**Calculated distance to the site's neighbours and change in volume per atom for point defects in crystals that contain hafnium**

For each of 9 point defects in crystals that contain hafnium, the distance to the site's neighbours and change in volume per atom were calculated with PBEsol, using the unnamed plane-wave code, and are entered in the table.

| crystal | crystal structure | defect | mean distance to neighbours (Å) | change in volume (%) |
|---|---|---|---|---|
| HfCo2 | cubic Laves | Fe-doped, cell of 24 atoms | 2.39 | 0.786 |
| ZrHfTi2Si8 | Cm | Nb-doped, cell of 24 atoms | 2.69 | 0.596 |
| Hf2WMoO10 | Cm | 10% N | 2.08 | 2.723 |
| Hf3N4 | I-43d | 4.17% Mn | 2.27 | -0.293 |
| Hf3TiO8 | P-43m | Sb-doped, cell of 48 atoms | 2.02 | 1.300 |
| HfNb3O8 | Immm | F-doped, cell of 24 atoms | 2.26 | 0.735 |
| HfZn2 | cubic Laves | Zr-doped, cell of 24 atoms | 3.04 | 0.255 |
| HfSiSe | P4/nmm | Br-doped, −1% biaxial strain in the (001) plane, cell of 48 atoms | 2.76 | 0.352 |
| HfN | rock salt | 6.25% Cd | 2.32 | 0.944 |

Range of change in volume per atom: from -0.293 % for Hf3N4 with 4.17% Mn up to 2.723 % for Hf2WMoO10 with 10% N. Most crystals with a larger change in volume per atom have a smaller distance to the site's neighbours, but the trend is not strict. The trend fails for Nb-doped ZrHfTi2Si8 and Hf3N4 with 4.17% Mn. Although the change in volume per atom of Nb-doped ZrHfTi2Si8 is larger (0.596 %, against -0.293 %), its distance to the site's neighbours is larger, at 2.69 Å against 2.27 Å.